**Data brief: lattice parameter a, density and band gap of crystals of space group P4mm that contain iodine**

For 6 crystals of space group P4mm that contain iodine, the lattice parameter a, density and band gap were calculated with r2SCAN using the unnamed code. The results are tabulated below.

| crystal | a (Å) | density (g/cm³) | band gap (eV) |
|---|---|---|---|
| Hf2Si2PI | 3.569 | 7.86 | 0.00 |
| Hf2Ge2PI | 3.652 | 8.82 | 0.00 |
| Hf2Sn2PI | 3.996 | 9.24 | 0.00 |
| Ba2IBrF2 | 4.571 | 5.17 | 4.90 |
| In2Ag2IBr2Cl | 5.462 | 4.51 | 1.42 |
| In2Tl2IBr2Cl | 5.678 | 5.99 | 1.82 |

Across the table, the lattice parameter a ranged from 3.569 Å for Hf2Si2PI to 5.678 Å for In2Tl2IBr2Cl. A larger lattice parameter a tended to go with a larger band gap. An exception appeared between In2Ag2IBr2Cl and Ba2IBrF2. The lattice parameter a was 5.462 Å for In2Ag2IBr2Cl and 4.571 Å for Ba2IBrF2, but the band gap was 1.42 eV and 4.90 eV, so the band gap of In2Ag2IBr2Cl was smaller. For the 3 entries that contain bromine, the mean lattice parameter a came to 5.237 Å. For the others it came to 3.739 Å.

The calculations gave no information on whether each crystal can actually be made. Some of them exist only on paper.